Minimum optical phonon frequency, shear modulus and volume per atom of crystals of space group Pmmm: calculated values

Using UPET at the PET-OMat-S level, the minimum optical phonon frequency, shear modulus and volume per atom were worked out for 13 crystals of space group Pmmm, as the table shows. The mean atomic mass in the table was not a result of the calculations. It followed directly from the chemical formula.

| crystal | min. optical phonon at Γ (cm⁻¹) | mean atomic mass (u) | shear modulus (GPa) | volume per atom (Å³) |
|---|---|---|---|---|
| HfNbSi2 | -84.71 | 82 | 58.84 | 16.8 |
| TaV3O8 | -53.49 | 38 | 94.41 | 10.9 |
| Al3GaCu2 | -52.76 | 46 | 39.17 | 16.4 |
| Ce4Cu2AuPd | -43.80 | 124 | 23.16 | 21.4 |
| Sc3AlN4 | -26.46 | 27 | 149.20 | 10.8 |
| Fe2Ni3Au3 | 64.00 | 110 | 43.90 | 13.9 |
| Mn3In2Re3C2 | 72.66 | 98 | 81.54 | 13.6 |
| Al4NiCu2Ir | 76.66 | 61 | 51.42 | 13.1 |
| Fe3CoNi2 | 80.14 | 57 | 62.76 | 11.2 |
| AlCoCu | 100.68 | 50 | 57.24 | 14.2 |
| Fe3CoNi8 | 113.59 | 58 | 95.32 | 11.0 |
| Fe2CoNi4Pd | 129.42 | 64 | 86.53 | 11.7 |
| AlCoNiIr | 131.03 | 84 | 74.36 | 12.4 |

At one end of the range was Sc3AlN4, with a shear modulus of 149.20 GPa. At the other was Ce4Cu2AuPd, with 23.16 GPa. Broadly, the crystals with the higher shear moduli were those with the smaller volumes per atom.

A counterexample came from HfNbSi2 and Fe2Ni3Au3: with 58.84 GPa the shear modulus of HfNbSi2 was higher than the 43.90 GPa of Fe2Ni3Au3, but its volume per atom of 16.8 Å³ was larger than 13.9 Å³. Among the 4 crystals that contain copper, the shear modulus averaged 42.75 GPa, against 82.98 GPa among the rest.

The phonon table followed the usual practice of writing imaginary frequencies as negative numbers. Wherever one appeared, it indicated that the structure was not stable in this form. It should be kept in mind that such calculations could not settle whether all of these crystals were makeable, as some existed only on paper.